Calculations with PET-OMat-S in UPET provided the minimum optical phonon frequency, Debye temperature and elastic constant C33 of 14 crystals of space group R-3m, which are presented in the following table.

| crystal | min. optical phonon at Γ (cm⁻¹) | elastic Debye temperature (K) | C33 (GPa) |
|---|---|---|---|
| Zr2Nb2CrC5 | 102.0 | 710 | 426 |
| Hf3RuN4 | 84.4 | 508 | 422 |
| Ti3Mo2N5 | 94.9 | 630 | 407 |
| Hf4VN5 | 79.1 | 491 | 402 |
| Sc6InN7 | 78.9 | 752 | 385 |
| TiMoN2 | -122.7 | 567 | 375 |
| Al4CoNiRu2 | 139.7 | 556 | 346 |
| Mg3Zn2O5 | 87.4 | 638 | 302 |
| Cu2AgPt | 53.6 | 277 | 225 |
| NiIr3Si8 | 51.3 | 287 | 218 |
| Na2MgMn3O8 | 190.2 | 525 | 196 |
| CoNiGe4 | 74.4 | 287 | 162 |
| FeNi4S8 | 69.4 | 328 | 69 |
| Bi2TeSe | 57.9 | 143 | 44 |

Zr2Nb2CrC5 shows the highest elastic constant C33 in the set, 426 GPa, while the lowest elastic constant C33, 44 GPa, is found for Bi2TeSe. For most pairs of crystals in the table, the one with the higher Debye temperature also has the higher elastic constant C33. One departure from the trend concerns Mg3Zn2O5 and Hf3RuN4. With 638 K against 508 K, Mg3Zn2O5 has the higher Debye temperature, but its elastic constant C33 (302 GPa) is lower than that of Hf3RuN4 (422 GPa). Taking separately the 5 crystals that contain nitrogen, one finds a mean elastic constant C33 of 398 GPa for them and of 221 GPa for the rest. In the table of phonon frequencies, negative values denote imaginary frequencies, which indicate that the structure is not stable in this form.